# Films with (11-20) faces that contain oxygen compared by mean nearest-neighbour distance, electron affinity, ionisation energy and minimum direct gap

The table below lists the mean nearest-neighbour distance, electron affinity, ionisation energy and minimum direct gap of 11 films with (11-20) faces that contain oxygen. I calculated all values with PBE in the unnamed plane-wave code.

```
crystal	crystal structure	film	mean nearest-neighbour distance (Å)	electron affinity (eV)	ionisation energy (eV)	minimum direct gap (eV)
MgZn3O4(11-20)	R-3m	7.6 Å	2.05	4.67	4.84	0.277
Mg2Zn8S5O5(11-20)	–	8 Å, O at the surface	2.04	3.77	5.50	1.735
AlInO3(11-20)	R3m	9.8 Å	1.91	4.44	5.74	1.355
MgBe3O4(11-20)	P3m1	5.7 Å	1.62	2.08	6.18	4.098
WO3(11-20)	P6/mmm	8.7 Å	1.92	6.15	6.87	0.847
LaGaO3(11-20)	R-3c	8.4 Å	2.04	3.49	6.07	2.662
MgSnO3(11-20)	R-3	8.0 Å	2.02	5.41	6.74	1.337
LaAgO2(11-20)	P6_3/mmc	5.8 Å	2.11	1.84	3.92	2.091
BaSrO2(11-20)	R-3m	3.8 Å	2.34	1.28	3.15	1.874
YAlO3(11-20)	R-3c	10.6 Å	1.95	2.44	6.45	4.022
In2CO(11-20)	P3m1	3.7 Å	2.11	4.77	5.13	0.844
```

I see a general tendency for the ionisation energy to be lower when the mean nearest-neighbour distance is larger. It is a tendency, not a law. MgSnO3(11-20) and AlInO3(11-20) break the pattern. With 2.02 Å, MgSnO3(11-20) has the larger mean nearest-neighbour distance (against 1.91 Å for AlInO3(11-20)), while its ionisation energy of 6.74 eV is higher than the 5.74 eV of AlInO3(11-20). The largest mean nearest-neighbour distance in the table belongs to BaSrO2(11-20), at 2.34 Å, and the smallest to MgBe3O4(11-20), at 1.62 Å.